Using HSE06 in the unnamed plane-wave code, the maximum atomic spin moments were calculated for 12 crystals that contain molybdenum, and these values make up the table below. Before these calculations, the structures of the crystals had been relaxed with a different method, r2SCAN. It should be said that the mean atomic mass does not come from the calculations but simply from the formula of each crystal.

```
crystal	structure	max. spin moment of an atom (μB)	mean atomic mass (u)
V3MoO8	C2/m	1.37	31.40
NiMoO3	R-3	1.65	40.53
HfTi2MoO8	Cmmm	1.04	41.51
Sr2MnMoO6	Fm-3m	4.01	42.21
HfTiMo2O8	P2/m	1.07	45.52
InMoO4	Cmmm	0.63	45.79
MoBiF6	R-3	2.01	52.36
MoP2	Pa-3	2.09	52.63
Sr2WMoO6	Fm-3m	1.37	55.10
LuMoO4	Cmmm	0.62	55.82
Lu2WMoO8	Immm	1.20	63.14
Co5RhMo2	Amm2	1.89	73.68
```

- Of all the crystals in the table, Sr2MnMoO6 has the largest maximum atomic spin moment at 4.01 μB, while LuMoO4 has the smallest maximum atomic spin moment at 0.62 μB.
- For these crystals, the mean atomic mass and the maximum atomic spin moment vary without any clear connection to each other.
- A useful comparison is between HfTi2MoO8 and Sr2MnMoO6: their mean atomic mass is very similar at 41.51 u and 42.21 u, while their maximum atomic spin moment is clearly different at 1.04 μB and 4.01 μB.